# Calculated maximum shift of a host atom and outward shift of the neighbours of point defects in crystals that contain oxygen

The table lists the maximum shift of a host atom and outward shift of the neighbours of 8 point defects in crystals that contain oxygen, calculated with rev-vdW-DF2 in VASP.

```
crystal    crystal structure                                                                defect  max. shift of a host atom (Å)  mean outward shift of neighbours (Å)
NiSnCl2O2               Pmm2                                          Ni vacancy, cell of 23 atoms                          0.420                                 0.167
NiH2O2                 P-3m1                                           H vacancy, cell of 44 atoms                          0.449                                 0.042
Al2CdSnO6              P-3m1                            O vacancy (next to 1 Al), cell of 29 atoms                          0.636                                 0.632
WMoO4                  P-6m2  Mo vacancy, +2% biaxial strain in the (0001) plane, cell of 23 atoms                          0.164                                 0.123
AlHO2                 Cmc2_1                                           H vacancy, cell of 31 atoms                          0.159                                 0.081
GeO                   P4/nmm                                          Ge vacancy, cell of 31 atoms                          0.178                                 0.177
MgSnO2                    Pm                            Mg vacancy (site 2 of 3), cell of 23 atoms                          0.888                                 0.207
WMoO6                     Pm                                    W-on-Mo antisite, cell of 32 atoms                          0.030                                 0.007
```

Of all crystals in the table, the O vacancy in Al2CdSnO6 has the largest outward shift of the neighbours, at 0.632 Å. The W-on-Mo antisite in WMoO6 has the smallest, at 0.007 Å. For most crystals in the table, a larger maximum shift of a host atom corresponds to a larger outward shift of the neighbours. The trend is broken by the H vacancy in NiH2O2 and the Mo vacancy in WMoO4. With 0.449 Å, the H vacancy in NiH2O2 has a larger maximum shift of a host atom than the Mo vacancy in WMoO4 with 0.164 Å, but the outward shift of the neighbours of the H vacancy in NiH2O2 (0.042 Å) is smaller than that of the Mo vacancy in WMoO4 (0.123 Å). Separating the 3 crystals that contain tin from the others gives mean outward shifts of the neighbours of 0.335 Å and 0.086 Å, respectively.